# Point defects in crystals that contain gallium compared by change in volume per atom and density of states near the Fermi level

We ran PBE calculations in SIESTA for 12 point defects in crystals that contain gallium, and the table gives their change in volume per atom and density of states near the Fermi level.

| crystal | crystal structure | defect | change in volume (%) | DOS within 0.4 eV of the Fermi level (states/eV per atom) |
|---|---|---|---|---|
| Ga3PN2 | P6_3mc | 8.33% C | -0.2 | 0.07 |
| GaInSb2 | R3m | 6.25% Te | 1.2 | 0.11 |
| Ga3InSb2As2 | R3m | 12.5% N | -3.1 | 0.12 |
| Ga3Sb2As | P3m1 | Te-doped, cell of 24 atoms | 3.4 | 0.12 |
| AlGa5P2N4 | P3m1 | 25% O | 3.5 | 0.13 |
| GaIn2SbAs2 | P3m1 | 12.5% Sn | 1.2 | 0.14 |
| AlGaAsN | P3m1 | 25% C | -9.4 | 0.15 |
| Ga5Bi3P2 | Imm2 | 10% Si | 0.6 | 0.17 |
| GaInAsN | Pmm2 | 25% Si, −2% biaxial strain in the (100) plane | -2.6 | 0.18 |
| GaInSbP | P3m1 | 25% Si, +2% biaxial strain in the (0001) plane | 1.2 | 0.20 |
| Li4Ga2PdPt | R3m | Ge-doped, cell of 32 atoms | -0.1 | 0.33 |
| CaGa | Cmcm | 8.33% Sn | 2.0 | 0.52 |

In this table, the density of states near the Fermi level and the change in volume per atom are not related in any clear way. The density of states near the Fermi level ranges from 0.07 states/eV per atom for Ga3PN2 with 8.33% C up to 0.52 states/eV per atom for CaGa with 8.33% Sn.